For 8 crystals that contain scandium, the density, formation energy and mean nearest-neighbour distance were calculated with rev-vdW-DF2 using VASP, and the results are given below. Unlike the other columns, the mean atomic mass was obtained from the formula alone.

```
crystal           density (g/cm³)  formation energy (eV/atom)  mean nearest-neighbour distance (Å)  mean atomic mass (u)
ScB3N4 (Pm)                 3.384                      -1.098                                 1.56                  16.7
Sc2Ge3S6 (R3m)              3.590                      -1.098                                 2.50                  45.5
Sc3SbTe4Se2 (Pm)            5.443                      -1.080                                 2.81                  92.5
Sc2Ge3Se6 (R3m)             4.976                      -0.888                                 2.63                  71.1
Sc2Ge3Te6 (R3m)             5.691                      -0.585                                 2.84                  97.6
ScGe2SbTe5 (R3m)            5.848                      -0.389                                 2.88                 105.6
ScB3N4 (P-6m2)              2.556                       0.111                                 1.66                  16.7
ScB2N3 (P-6m2)              2.834                       0.177                                 1.73                  18.1
```

The calculated density was highest for ScGe2SbTe5 (5.848 g/cm³) and lowest for ScB3N4 (P-6m2) (2.556 g/cm³). A higher density generally went together with a higher mean atomic mass. Against this tendency, the mean atomic mass of ScB3N4 (Pm) (16.7 u) was lower than that of ScB2N3 (18.1 u), even though its density was higher (3.384 g/cm³ against 2.834 g/cm³). The lower density of ScB2N3 compared with ScB3N4 (Pm), despite its heavier atoms, came from its larger volume per atom: 10.604 Å³ against 8.183 Å³.